Maximum shift of a host atom and density of states near the Fermi level of point defects in crystals that contain niobium

The table lists the maximum shift of a host atom and density of states near the Fermi level of 10 point defects in crystals that contain niobium. All values were calculated with PBEsol in VASP.

<table>
<tr><th>crystal</th><th>crystal structure</th><th>defect</th><th>max. shift of a host atom (Å)</th><th>DOS within 0.4 eV of the Fermi level (states/eV per atom)</th></tr>
<tr><td>Ba2TiNbO6</td><td>P4/mmm</td><td>Ba interstitial, cell of 31 atoms</td><td>0.541</td><td>0.23</td></tr>
<tr><td>Nb2CO</td><td>R-3m</td><td>Nb vacancy, cell of 27 atoms</td><td>0.172</td><td>0.32</td></tr>
<tr><td>TaNbC2</td><td>P-6m2</td><td>C vacancy (next to 2 Nb and 3 Ta), cell of 31 atoms</td><td>0.104</td><td>0.40</td></tr>
<tr><td>NbVC</td><td>P3m1</td><td>B interstitial, cell of 28 atoms</td><td>0.094</td><td>0.53</td></tr>
<tr><td>Nb2AlC</td><td>P6_3/mmc</td><td>Al vacancy, cell of 31 atoms</td><td>0.074</td><td>0.46</td></tr>
<tr><td>Ti2TaNbAl12</td><td>Pmmm</td><td>Ta-on-Al antisite (site 1 of 6), cell of 32 atoms</td><td>0.067</td><td>0.33</td></tr>
<tr><td>TiTaNbC3</td><td>P3m1</td><td>Nb vacancy, cell of 23 atoms</td><td>0.064</td><td>0.27</td></tr>
<tr><td>TaNbN</td><td>P3m1</td><td>N vacancy, cell of 26 atoms</td><td>0.048</td><td>0.49</td></tr>
<tr><td>TiNbMoSi6</td><td>P2</td><td>Nb-on-Ti antisite, cell of 36 atoms</td><td>0.032</td><td>0.34</td></tr>
<tr><td>TiTa2NbC4</td><td>R3m</td><td>Ti-on-Ta antisite (site 2 of 2), cell of 32 atoms</td><td>0.018</td><td>0.33</td></tr>
</table>

In this set, the density of states near the Fermi level did not follow the maximum shift of a host atom in any clear way. The 5 crystals that contain titanium averaged 0.30 states/eV per atom in density of states near the Fermi level, while all other crystals averaged 0.44 states/eV per atom.